Mean nearest-neighbour distance and effective electron mass computed for crystals of space group P6_3/mmc

This table contains calculated values of mean nearest-neighbour distance and effective electron mass for 10 crystals of space group P6_3/mmc. The calculations used PBE and were carried out in CP2K.

| crystal | mean nearest-neighbour distance (Å) | electron mass (mₑ) |
|---|---|---|
| GaInO3 | 2.02 | 0.174 |
| C | 1.54 | 0.358 |
| LuYO3 | 2.22 | 0.386 |
| CsMgCl3 | 2.78 | 0.390 |
| Hf2SN2 | 2.25 | 0.443 |
| LiS | 2.38 | 0.503 |
| PbClF | 2.72 | 0.605 |
| LiO | 1.81 | 0.869 |
| Sr3ReH7 | 2.05 | 0.910 |
| Ba3ReH7 | 2.13 | 1.709 |

The largest value of effective electron mass is found for Ba3ReH7, the smallest for GaInO3. The two values are 1.709 mₑ and 0.174 mₑ. Sorting the entries by mean nearest-neighbour distance does not produce any recognizable order in effective electron mass. The mean nearest-neighbour distance is almost equal for GaInO3 (2.02 Å) and Sr3ReH7 (2.05 Å). The effective electron mass, however, differs clearly: 0.174 mₑ against 0.910 mₑ.